**Table of band gaps for crystals of space group I4/mcm**

Using FLEUR with PBE, band gaps were computed for 7 crystals of space group I4/mcm, and these values make up the table below. All geometries come from an earlier relaxation with PBEsol. Keep in mind that the mean atomic mass follows from the formula alone.

| crystal | mean atomic mass (u) | band gap (eV) |
|---|---|---|
| Ta2Ni | 140 | 0.000 |
| GaTlTe2 | 132 | 0.159 |
| In2Ni | 96 | 0.000 |
| Pd2B | 75 | 0.000 |
| SrHfO3 | 63 | 4.193 |
| SrZrO3 | 45 | 3.762 |
| SrTiO3 | 37 | 1.991 |

Mean atomic mass and band gap tend to move in opposite directions here, a higher mean atomic mass mostly coming with a smaller band gap. Compare GaTlTe2 with Pd2B. With 132 u against 75 u, GaTlTe2 has the higher mean atomic mass, and still its band gap is larger: 0.159 eV against 0.000 eV. SrHfO3 and SrTiO3 do not follow the tendency either. Here SrHfO3 has the higher mean atomic mass, at 63 u against 37 u for SrTiO3, while its band gap is larger, with 4.193 eV against 1.991 eV.

Measured band gaps are usually larger than those calculated with PBE.